## Table of maximum atomic spin moment and density of states near the Fermi level for films that contain titanium

This entry collects the maximum atomic spin moment and density of states near the Fermi level of 6 films that contain titanium. The values are results of r2SCAN calculations performed with the unnamed plane-wave code. Structural relaxation preceded these calculations and was carried out with PBE.

| crystal | crystal structure | film | max. spin moment of an atom (μB) | DOS within 0.2 eV of the Fermi level (states/eV per atom) |
|---|---|---|---|---|
| TiNbO4(100) | P-42_1m | 4.8 Å | 0.36 | 0.33 |
| TiNi4Si2Ge(010) | – | 12 Å, Ti at the surface | 0.42 | 0.45 |
| Ti3Ag2PdGe3(10-10) | – | 12 Å, Pd at the surface | 0.90 | 0.49 |
| Ti2AlGa(110) | – | 8 Å, Ga at the surface | 0.82 | 0.64 |
| Ti2CuSi(010) | – | 7 Å, Cu at the surface | 0.68 | 0.79 |
| Ti2AlPt(110) | – | 8 Å, Pt at the surface | 1.10 | 0.83 |

Crystals with a higher density of states near the Fermi level tend, on the whole, to have a larger maximum atomic spin moment as well. An exception is found in Ti2CuSi(010) and Ti3Ag2PdGe3(10-10). The density of states near the Fermi level of Ti2CuSi(010) is higher (0.79 states/eV per atom against 0.49 states/eV per atom), but its maximum atomic spin moment, at 0.68 μB, is smaller than that of Ti3Ag2PdGe3(10-10), at 0.90 μB. At the upper end of the range in maximum atomic spin moment stands Ti2AlPt(110), with 1.10 μB. At the lower end stands TiNbO4(100), with 0.36 μB.